Calculations with r2SCAN+SOC in the unnamed plane-wave code were carried out for 15 crystals that contain ruthenium. The table gives the resulting formation energy, mean nearest-neighbour distance and density. The mean atomic mass requires no calculation of the crystal, as it is fixed by the chemical formula.

```
crystal    structure  mean atomic mass (u)  formation energy (eV/atom)  mean nearest-neighbour distance (Å)  density (g/cm³)
Ga2Ru         P4/mmm                  80.2                     -0.3479                                 2.54            7.964
InRu2Pb3        Fmmm                 156.4                      0.3194                                 2.82           11.166
Al2Ru           Pnma                  51.7                     -0.6746                                 2.56            6.197
NbAl2Ru        I-4m2                  62.0                     -0.4125                                 2.76            6.795
TiIrRuW         P4mm                 131.2                     -0.2176                                 2.57           14.489
TiAl2Ru3      P4/mmm                  67.5                     -0.7889                                 2.60            8.203
Al2Ru           Cmcm                  51.7                     -0.6858                                 2.57            6.242
ScZn2Ru      Heusler                  69.2                     -0.2790                                 2.70            7.603
VIrRuGe         P4mm                 104.2                     -0.2302                                 2.59           12.621
Ti3Ru2W       P4/mmm                  88.3                     -0.5374                                 2.67            9.835
ScRuGe2      Heusler                  72.8                     -0.3867                                 2.74            7.654
InRu2W       Heusler                 125.2                      0.0967                                 2.72           13.414
TiTa2Ru3      P4/mmm                 118.8                     -0.5236                                 2.69           12.934
Ta2NbRuN4       Pmm2                  76.5                     -0.7950                                 2.13           11.879
TiNb2Ru3      P4/mmm                  89.5                     -0.4412                                 2.69            9.715
```

There is a general tendency for the formation energy to be higher in crystals with a higher mean atomic mass. One departure from the trend concerns TiTa2Ru3 and ScZn2Ru. With a mean atomic mass of 118.8 u, TiTa2Ru3 lies above ScZn2Ru at 69.2 u, but its formation energy, -0.5236 eV/atom, is lower than that of ScZn2Ru, -0.2790 eV/atom. Dividing the table into the 4 crystals that contain aluminium and the remainder gives mean formation energies of -0.6404 eV/atom and -0.3039 eV/atom, respectively.

It should be borne in mind that these calculations do not show whether every crystal listed can be made. Some are known only as hypothetical structures.